Single layers: net spin moment per atom and density of states near the Fermi level

For each of 9 single layers, the table gives net spin moment per atom and density of states near the Fermi level. The values come from calculations with PW91, carried out in FLEUR. The calculations used structures previously relaxed with PBEsol.

\begin{tabular}{lrr}
\hline
crystal & net moment per atom (μB) & DOS within 0.2 eV of the Fermi level (states/eV per atom) \\
\hline
HfVSe4 & 0.19 & 0.426 \\
VSe2 & 0.13 & 0.623 \\
TiVTe2Se2 & 0.22 & 0.524 \\
FeClO & 1.35 & 0.906 \\
HfVS4 & 0.17 & 0.445 \\
Fe2AsI & 1.20 & 0.699 \\
VClO & 0.67 & 0.770 \\
HfVTe4 & 0.24 & 0.505 \\
MnFeTe2 & 0.95 & 0.614 \\
\hline
\end{tabular}

The highest density of states near the Fermi level in the table belongs to FeClO (0.906 states/eV per atom), the lowest density of states near the Fermi level to HfVSe4 (0.426 states/eV per atom). Where the net spin moment per atom is larger, the density of states near the Fermi level is mostly higher as well. An exception is HfVTe4: its net spin moment per atom is larger than that of VSe2 (0.24 μB against 0.13 μB), but its density of states near the Fermi level is lower (0.505 states/eV per atom against 0.623 states/eV per atom).